**Table of distance to the site's neighbours and change in volume per atom for phosphorus-doped crystals**

The following table holds calculated distance to the site's neighbours and change in volume per atom for 16 phosphorus-doped crystals. The calculations used SevenNet-0+D3(BJ) and were run in SevenNet.

| crystal | crystal structure | defect | mean distance to neighbours (Å) | change in volume (%) |
|---|---|---|---|---|
| Bi3Sb3Te5Se4 | P1 | P-doped, cell of 30 atoms | 2.756 | −1.0 |
| Bi6TeSe5 | P3m1 | P-doped, cell of 36 atoms | 2.756 | −0.8 |
| As2Te3 | R-3m | P-doped, cell of 35 atoms | 2.673 | −1.6 |
| Sb4Te3Se3 | P-1 | P-doped, cell of 30 atoms | 2.666 | −2.0 |
| ZrHfS4 | P-3m1 | P-doped, cell of 36 atoms | 2.575 | −0.6 |
| Hf4TeSe6S | Pm | P-doped, cell of 24 atoms | 2.564 | −1.2 |
| MgS | rock salt | P-doped, cell of 54 atoms | 2.557 | 0.6 |
| AlIn5As6 | Cm | P-doped, cell of 36 atoms | 2.497 | −0.7 |
| W2TeSe3 | P3m1 | P-doped, cell of 24 atoms | 2.463 | −1.7 |
| WMo3S8 | Pmm2 | P-doped, cell of 24 atoms | 2.433 | −0.4 |
| ZnCdTeSe | P3m1 | P-doped, cell of 36 atoms | 2.366 | −1.9 |
| GaAlN2 | P3m1 | P-doped, cell of 36 atoms | 2.242 | 4.1 |
| MgZn3O4 | P3m1 | P-doped, cell of 32 atoms | 2.237 | 3.3 |
| ZnCdSiO4 | I2_12_12_1 | P-doped, cell of 28 atoms | 2.219 | 3.3 |
| SiO2 | P4_2/mnm | P-doped, cell of 24 atoms | 2.052 | 7.8 |
| CaH2O2 | P-3m1 | P-doped, cell of 30 atoms | 1.481 | 7.9 |

P-doped SiO2 and P-doped CaH2O2 have nearly the same change in volume per atom, 7.8 % and 7.9 %, but clearly different distance to the site's neighbours: 2.052 Å against 1.481 Å. A larger change in volume per atom is, for the most part, accompanied by a smaller distance to the site's neighbours. Compare P-doped ZrHfS4 and P-doped ZnCdTeSe: the first has the larger change in volume per atom, −0.6 % against −1.9 %, but its distance to the site's neighbours is larger, 2.575 Å against 2.366 Å. The comparison of P-doped Bi6TeSe5 with P-doped W2TeSe3 gives one more exception. The change in volume per atom is larger for P-doped Bi6TeSe5 (−0.8 %) than for P-doped W2TeSe3 (−1.7 %), whereas P-doped Bi6TeSe5's distance to the site's neighbours of 2.756 Å is larger than the 2.463 Å found for P-doped W2TeSe3. Averaged over the 4 crystals that contain oxygen, the distance to the site's neighbours is 1.997 Å. Over the remaining crystals it is 2.546 Å.